### Table of density, band gap and mean nearest-neighbour distance for crystals of space group Fm-3m that contain chlorine

The table below lists the density, band gap and mean nearest-neighbour distance of 12 crystals of space group Fm-3m that contain chlorine. I calculated all values with PBE in CP2K.

```
crystal	density (g/cm³)	band gap (eV)	mean nearest-neighbour distance (Å)
Cs2RbLaCl6	2.8	4.816	3.103
RbK2BiCl6	2.4	3.841	3.047
Rb2ZrCl6	2.8	3.595	2.749
Cs2TeCl6	3.2	2.660	2.870
Cs2AgBiCl6	4.0	1.749	2.974
Cs2PdCl6	3.3	1.376	2.675
Cs2AgSbCl6	3.7	1.333	2.929
Cs2AgAsCl6	3.7	1.266	2.804
Cs2AlCuCl6	3.7	0.406	2.659
K2TaCl6	3.0	0.000	2.669
K2WCl6	3.2	0.000	2.636
Cs2InCuCl6	3.9	0.000	2.795
```

A larger band gap usually goes with a larger mean nearest-neighbour distance here. Rb2ZrCl6 and Cs2AgSbCl6 go against this: with 3.595 eV against 1.333 eV, Rb2ZrCl6 has the larger band gap, while its mean nearest-neighbour distance (2.749 Å) is smaller than that of Cs2AgSbCl6 (2.929 Å). The series Cs2AgAsCl6 1.266 eV, Cs2AgSbCl6 1.333 eV, Cs2AgBiCl6 1.749 eV differs in a single element, taken from successive rows of one group, and the band gap grows from each member to the next.